We calculated the mean nearest-neighbour distance, density, band gap and formation energy of 11 crystals of space group I-42m that contain lead with r2SCAN, using the unnamed plane-wave code. The table collects the results.

```
crystal,mean nearest-neighbour distance (Å),density (g/cm³),band gap (eV),formation energy (eV/atom)
Cu2HgPbTe4,2.6578,7.0,0.000,-0.16
ZnCu2PbS4,2.3397,5.3,0.000,-0.49
Ga4Sn3Pb,2.8311,7.3,0.000,0.17
Ge4SnPb3,2.6973,6.9,0.000,0.18
CaZr2PbO6,2.1839,6.4,3.821,-3.11
SrHf2PbO6,2.1895,9.0,3.963,-3.20
SrTi2PbO6,2.1084,6.7,2.265,-2.99
BaZr2PbO6,2.2287,7.1,3.808,-3.14
SrSn2PbO6,2.1669,7.8,2.216,-2.03
SrNb2PbO6,2.1645,7.2,0.000,-2.64
Li2HgPbTe4,2.7677,5.7,0.230,-0.52
```

Crystals with a higher formation energy mostly have a larger mean nearest-neighbour distance too. SrTi2PbO6 and SrHf2PbO6 go against this. SrTi2PbO6 has the higher formation energy, -2.99 eV/atom to -3.20 eV/atom, while its mean nearest-neighbour distance of 2.1084 Å is smaller than the 2.1895 Å of SrHf2PbO6. SrSn2PbO6 against BaZr2PbO6 is another exception. SrSn2PbO6 has the higher formation energy, -2.03 eV/atom against -3.14 eV/atom, yet its mean nearest-neighbour distance is smaller: 2.1669 Å against 2.2287 Å.